## Computed effective electron mass and band gap of selected crystals of space group P-1

For 8 crystals of space group P-1, the effective electron mass and band gap were calculated with HSE06+D3(BJ), using the unnamed code, and are summarised in the table. Structures relaxed previously with r2SCAN+D3(BJ) were used for these calculations. The mean atomic mass is not a result of the calculations but follows from the formula.

| crystal | electron mass (mₑ) | mean atomic mass (u) | band gap (eV) |
|---|---|---|---|
| PtH12C12N2Cl4 | 0.95 | 16.8 | 1.984 |
| H3C4S2NO | 0.98 | 13.2 | 1.841 |
| PdH12C12N2Cl4 | 1.03 | 14.0 | 2.379 |
| NiH12C12N2Cl4 | 1.11 | 12.4 | 2.304 |
| H2Se6C7 | 2.27 | 37.3 | 1.651 |
| H2C7S6 | 2.51 | 18.6 | 1.989 |
| As2H2C9S2Cl2 | 2.84 | 23.2 | 1.513 |
| H2C7O6 | 4.49 | 12.1 | 3.136 |

The largest band gap in the table is found for H2C7O6 (3.136 eV), the smallest for As2H2C9S2Cl2 (1.513 eV). A larger band gap mostly goes with a lower mean atomic mass.

One departure from this is found for H2C7S6 compared with H3C4S2NO. The band gap is larger for H2C7S6 (1.989 eV against 1.841 eV), but the mean atomic mass is higher (18.6 u against 13.2 u). No steady trend in the band gap is seen when one element is replaced by the next in its group: NiH12C12N2Cl4 2.304 eV, PdH12C12N2Cl4 2.379 eV, PtH12C12N2Cl4 1.984 eV. If the table is divided, the 3 crystals that contain sulfur give a mean band gap of 1.781 eV, and the others give 2.291 eV.